For 6 crystals with the hcp structure, the table gives the linear thermal expansion coefficient at 300 K, Grüneisen parameter and bulk modulus, all calculated in VASP at the r2SCAN level.

| crystal | linear thermal expansion at 300 K (×10⁻⁶/K) | Grüneisen parameter at 300 K | bulk modulus (GPa) |
|---|---|---|---|
| Sc | 8.1 | 0.80 | 55.1 |
| Ti | 7.2 | 1.10 | 119.7 |
| Ru | 6.0 | 2.13 | 339.6 |
| Os | 4.8 | 2.22 | 438.8 |
| Re | 5.8 | 2.51 | 396.4 |
| Ir | 7.0 | 2.73 | 376.7 |

- Among these, Os has the highest bulk modulus (438.8 GPa) and Sc has the lowest bulk modulus (55.1 GPa).
- There is a general tendency here: the linear thermal expansion coefficient at 300 K is mostly smaller where the bulk modulus is higher.
- Ir and Ru go against the trend. With 376.7 GPa against 339.6 GPa, Ir has the higher bulk modulus, yet its linear thermal expansion coefficient at 300 K of 7.0 ×10⁻⁶/K is larger than the 6.0 ×10⁻⁶/K of Ru.